For 9 crystals that contain zinc we have calculated the transverse speed of sound, longitudinal speed of sound, Poisson's ratio and volume per atom with PBE, and the runs were done in SIESTA 5.4.2. The results are tabulated below.

<table>
<tr><th>crystal</th><th>transverse speed of sound (km/s)</th><th>longitudinal speed of sound (km/s)</th><th>Poisson's ratio</th><th>volume per atom (Å³)</th></tr>
<tr><td>ZnCdHg2Te4 (I-42m)</td><td>1.6</td><td>3.13</td><td>0.3222</td><td>33.93</td></tr>
<tr><td>ZnGeN2 (R3m)</td><td>3.5</td><td>6.55</td><td>0.2969</td><td>12.12</td></tr>
<tr><td>TiZn3 (Cu3Au type)</td><td>2.8</td><td>5.13</td><td>0.2889</td><td>14.68</td></tr>
<tr><td>ZnCdW2O8 (P2)</td><td>2.2</td><td>4.64</td><td>0.3553</td><td>12.34</td></tr>
<tr><td>ZnCdO2 (R-3m)</td><td>2.9</td><td>5.71</td><td>0.3264</td><td>11.66</td></tr>
<tr><td>Zn3W (Cu3Au type)</td><td>2.9</td><td>5.15</td><td>0.2644</td><td>14.17</td></tr>
<tr><td>Zn4TeSeS2 (P3m1)</td><td>2.2</td><td>4.39</td><td>0.3263</td><td>23.14</td></tr>
<tr><td>SrZnO2 (P4/mmm)</td><td>3.4</td><td>5.96</td><td>0.2527</td><td>14.38</td></tr>
<tr><td>ZnAlAu (half-Heusler)</td><td>1.2</td><td>3.56</td><td>0.4384</td><td>18.71</td></tr>
</table>

Longitudinal speed of sound and volume per atom broadly run against each other here: a higher longitudinal speed of sound usually comes with a smaller volume per atom. It does not hold for SrZnO2 against ZnCdW2O8: longitudinal speed of sound 5.96 km/s against 4.64 km/s, but volume per atom 14.38 Å³ against 12.34 Å³, so the volume per atom of SrZnO2 is larger. The volume per atom is largest for ZnCdHg2Te4 (33.93 Å³) and smallest for ZnCdO2 (11.66 Å³). Of the crystals listed, 3 contain oxygen. Their mean volume per atom is 12.79 Å³, whilst the others come to 19.46 Å³.